**Crystals of the CsCl type and their Debye temperature, Poisson's ratio and lattice parameter a**

For 6 crystals of the CsCl type I have computed the Debye temperature, Poisson's ratio and lattice parameter a with LDA, using the unnamed plane-wave code. The results are collected in the table below. The mean atomic mass is derived from the formula of each crystal and not from the calculations.

```
crystal  mean atomic mass (u)  elastic Debye temperature (K)  Poisson's ratio  a (Å)
MnFe                    55.39                         551.56           0.3234  2.741
FeCo                    57.39                         510.93           0.3191  2.764
MnMo                    75.44                         380.45           0.3947  2.932
WMo                    139.90                         411.78           0.3012  3.124
ScRh                    73.93                         364.07           0.3438  3.153
YRh                     95.91                         265.69           0.3701  3.350
```

By and large, Debye temperature and lattice parameter a run against each other in this table. I note an exception in WMo and MnMo. Although WMo has a higher Debye temperature (411.78 K) than MnMo (380.45 K), its lattice parameter a of 3.124 Å is larger than the 2.932 Å found for MnMo. No crystal in the table exceeds MnFe in Debye temperature (551.56 K), and none falls below YRh (265.69 K).